# The electron affinity, ionisation energy and band gap of films with (010) faces that contain selenium as calculated

The table below lists the electron affinity, ionisation energy and band gap of 12 films with (010) faces that contain selenium, as I calculated them with r2SCAN in VASP 6.6.1. The structures used here were relaxed beforehand with PBE.

```
crystal           crystal structure    film  electron affinity (eV)  ionisation energy (eV)  band gap (eV)
GeSe2(010)                     Fdd2  16.1 Å                    4.66                     6.0          1.357
CuSbSe2(010)                   Pnma   8.1 Å                    4.55                     5.1          0.567
Nb2Se3(010)                  P2_1/m   5.2 Å                    4.45                     4.9          0.410
Ge3TeSeS(010)                    Cm   8.0 Å                    4.23                     5.1          0.879
Sc2Se3(010)                    Pnma   3.8 Å                    4.10                     6.6          2.448
GaCuSeS(010)                     Cc  11.7 Å                    4.10                     5.4          1.279
Zn2Hg3Te4Se(010)                 Cm   6.7 Å                    4.08                     5.4          1.283
Pb6SeS5(010)                   C2/m  19.2 Å                    3.98                     4.5          0.510
SnPb2SeS2(010)                   Cm   6.4 Å                    3.84                     4.6          0.744
Mg3Zn3Se5S(010)                  Cm  18.5 Å                    3.80                     6.3          2.503
Sb4Te5Se(010)                  C2/m   4.2 Å                    3.55                     5.2          1.627
BaSeS(010)                       Cc   4.9 Å                    3.48                     5.5          2.013
```

No crystal here has a band gap above that of Mg3Zn3Se5S(010) (2.503 eV) or below that of Nb2Se3(010) (0.410 eV). I find that a higher ionisation energy usually goes with a larger band gap here. One deviation concerns GaCuSeS(010) and Sb4Te5Se(010): with 5.4 eV against 5.2 eV, GaCuSeS(010) has the higher ionisation energy, yet its band gap, 1.279 eV, is smaller than the 1.627 eV of Sb4Te5Se(010).